The surface energy and mean nearest-neighbour distance of 12 films with (0001) faces are shown below. They were computed with LAMMPS 22 Jul 2025 at the MEAM level.

| crystal | crystal structure | film | surface energy (J/m²) | mean nearest-neighbour distance (Å) |
|---|---|---|---|---|
| Pb(0001) | hcp | 8.8 Å | 0.36 | 3.4338 |
| TiNi3(0001) | P6_3/mmc | 14.4 Å | 2.10 | 2.5072 |
| Al3Ni2(0001) | P-3m1 | 19.7 Å | 1.17 | 2.4456 |
| Co(0001) | P6_3/mmc | 13.9 Å | 2.10 | 2.4725 |
| MnFe2Ni9(0001) | P-3m1 | 18.2 Å | 1.82 | 2.4866 |
| Rh(0001) | hcp | 6.6 Å | 2.53 | 2.6818 |
| Fe4Co(0001) | R-3m | 4.1 Å | 2.81 | 2.3627 |
| Ti(0001) | hcp | 13.9 Å | 2.03 | 2.8712 |
| Li(0001) | R-3m | 14.9 Å | 0.37 | 3.0470 |
| Ag(0001) | hcp | 14.4 Å | 0.82 | 2.8518 |
| LiMg2(0001) | P6_3/mmc | 22.7 Å | 0.72 | 3.0098 |
| Ni(0001) | hcp | 10.2 Å | 1.60 | 2.4865 |

Fe4Co(0001) has the highest surface energy in the table (2.81 J/m²). The lowest belongs to Pb(0001) (0.36 J/m²). Crystals with a higher surface energy mostly have a smaller mean nearest-neighbour distance. Rh(0001) goes against this tendency when set beside Al3Ni2(0001). Its surface energy is higher (2.53 J/m² against 1.17 J/m²). Its mean nearest-neighbour distance is larger (2.6818 Å against 2.4456 Å).